# Substitution energy and change in volume per atom of tantalum-doped crystals

The table below lists the substitution energy and change in volume per atom of 16 tantalum-doped crystals, calculated with PBE in VASP 6.6.1.

| crystal | crystal structure | defect | substitution energy (eV) | change in volume (%) |
|---|---|---|---|---|
| Ir3RuO8 | Cmmm | Ta-doped, cell of 24 atoms | -5.9 | 1.68 |
| Cr2MoSi6 | C222 | Ta-doped, cell of 36 atoms | 0.4 | 0.88 |
| La2Bi | I4/mmm | Ta-doped, cell of 30 atoms | 4.0 | -2.83 |
| RuTe2 | Pnnm | Ta-doped, cell of 24 atoms | 1.4 | 2.18 |
| ZrV2 | cubic Laves | Ta-doped, cell of 24 atoms | 0.0 | 1.52 |
| Ti | hcp | Ta-doped, cell of 36 atoms | 0.3 | 0.21 |
| Nb3W | Fm-3m | Ta-doped, cell of 32 atoms | 0.2 | 0.47 |
| V | bcc | Ta-doped, cell of 32 atoms | 0.2 | 1.19 |
| MoSi2 | P6_222 | Ta-doped, cell of 27 atoms | 0.1 | 0.92 |
| HfSi2 | Fddd | Ta-doped, cell of 36 atoms | 0.1 | -0.91 |
| MoP2 | P6_3/mmc | Ta-doped, cell of 24 atoms | 0.0 | 0.79 |
| HfSnO4 | P-4m2 | Ta-doped, cell of 24 atoms | -3.6 | -0.52 |
| TiSi2 | Fddd | Ta-doped, cell of 36 atoms | 0.2 | 0.28 |
| NbCr2 | cubic Laves | Ta-doped, cell of 24 atoms | -0.2 | -0.06 |
| TiSiC2 | P3m1 | Ta-doped, cell of 36 atoms | 0.8 | 0.63 |
| TiSnO4 | I-4m2 | Ta-doped, cell of 30 atoms | -3.8 | -0.38 |

At 4.0 eV, the substitution energy of Ta-doped La2Bi is the highest listed here. The lowest value, -5.9 eV, is that of Ta-doped Ir3RuO8. The substitution energy does not follow the change in volume per atom in any clear way here. Averaged over the 3 crystals that contain oxygen, the substitution energy is -4.4 eV, compared with 0.6 eV for the rest. All defects here are neutral. Their energies refer to atoms exchanged with the pure elements.